**Computed density and mean nearest-neighbour distance for crystals that contain lead**

The table below lists the density and mean nearest-neighbour distance of 14 crystals that contain lead, as calculated with MACE-MPA-0 in MACE. The mean atomic mass is included for reference. It is obtained from the formula and does not depend on the calculations.

```
crystal	mean atomic mass (u)	density (g/cm³)	mean nearest-neighbour distance (Å)
WGe2PbO8 (Cmm2)	55	7.9	1.96
ScTaPb2O6 (Fm-3m)	74	8.8	2.19
Ca2HfPbO6 (P4/mmm)	56	6.4	2.23
NaPbO2 (P4/mmm)	66	7.7	2.31
Pd4SiPb (Pmmn)	110	10.9	2.48
SiPb2Se4 (P2_1/c)	108	5.8	2.48
SiGe4Pb3 (P3m1)	118	6.6	2.59
CuPbTe2 (P4/nmm)	131	7.2	2.77
MgPbS2 (P4/mmm)	74	5.3	2.85
SiPb (I-4m2)	118	7.9	2.90
HgPb2Se3 (Immm)	142	8.4	2.97
Pb4Se3S (R-3m)	137	7.7	3.08
PbSe (rock salt)	143	7.9	3.11
CdPb3Te4 (P4/mmm)	156	7.6	3.15
```

Crystals with a higher mean atomic mass tend to have a larger mean nearest-neighbour distance as well, although the relation is not strict. The comparison of Pd4SiPb with MgPbS2 runs against this tendency. Although the mean atomic mass of Pd4SiPb is higher, at 110 u compared with 74 u, its mean nearest-neighbour distance of 2.48 Å is smaller than the 2.85 Å of MgPbS2. Among all entries, the mean nearest-neighbour distance is largest for CdPb3Te4, with 3.15 Å, and smallest for WGe2PbO8, with 1.96 Å.